## Table of density, mean nearest-neighbour distance and maximum atomic spin moment for crystals of three elements

Here we collect 10 crystals of three elements and list their density, mean nearest-neighbour distance and maximum atomic spin moment. All values were calculated with AM05, using VASP 6.6.1.

| crystal | structure | density (g/cm³) | mean nearest-neighbour distance (Å) | max. spin moment of an atom (μB) |
|---|---|---|---|---|
| Ta3Mn3Sn2 | P-6m2 | 12.16 | 2.6906 | 1.8 |
| Cs2MoCl6 | Fm-3m | 3.29 | 2.6726 | 1.6 |
| FeIr2Sn3 | Cmmm | 11.77 | 2.6703 | 1.7 |
| Al5CoW2 | P4/mmm | 8.22 | 2.6368 | 1.2 |
| FeCo2Sn3 | Cmmm | 8.88 | 2.5909 | 1.4 |
| PaBaO3 | cubic perovskite | 7.87 | 2.4064 | 0.8 |
| BaRuO3 | cubic perovskite | 7.51 | 2.1579 | 0.7 |
| MgVN2 | P6_3/mmc | 4.78 | 2.0556 | 0.5 |
| AlFe3C | Pm-3m | 6.80 | 1.9999 | 0.6 |
| HfV3O8 | P-4m2 | 6.60 | 1.9084 | 1.1 |

Of all the crystals listed, Ta3Mn3Sn2 has the largest maximum atomic spin moment (1.8 μB) and MgVN2 the smallest (0.5 μB). You will see that mean nearest-neighbour distance and maximum atomic spin moment tend to rise together: where the mean nearest-neighbour distance is larger, the maximum atomic spin moment is mostly larger as well.

A counterexample is BaRuO3, which has a larger mean nearest-neighbour distance than HfV3O8 (2.1579 Å against 1.9084 Å) and still a maximum atomic spin moment that is smaller (0.7 μB against 1.1 μB). The mean maximum atomic spin moment is 1.6 μB for the 3 crystals that contain tin and 0.9 μB for all the others.